Calculations with PBEsol in GPAW were carried out for 7 crystals of space group Cm, and the resulting band gap and formation energy are collected in the table. Unlike the other columns, the mean atomic mass is taken from the formula rather than from the calculations.

```
crystal         band gap (eV)  mean atomic mass (u)  formation energy (eV/atom)
ZrTi3S4O4                1.04                  35.6                      -2.143
MgZn3CdO5                0.69                  41.3                      -1.593
Mg3Zn6Cd3Se4S8           1.37                  57.3                      -0.853
HfTiNbVSi8               0.00                  49.6                      -0.523
VWSi3Ge                  0.00                  65.3                      -0.387
Ge3Sn3Te3SeS2            0.19                  91.7                      -0.262
In12BiSb4AsP6            0.00                  97.3                      -0.098
```

The 3 crystals that contain sulfur have a mean band gap of 0.87 eV. For the remaining crystals it is 0.17 eV. A higher formation energy mostly goes together with a smaller band gap in this table. A counterexample is given by Ge3Sn3Te3SeS2 and HfTiNbVSi8. Although Ge3Sn3Te3SeS2 has the higher formation energy (-0.262 eV/atom against -0.523 eV/atom), a larger band gap is obtained for it (0.19 eV against 0.00 eV).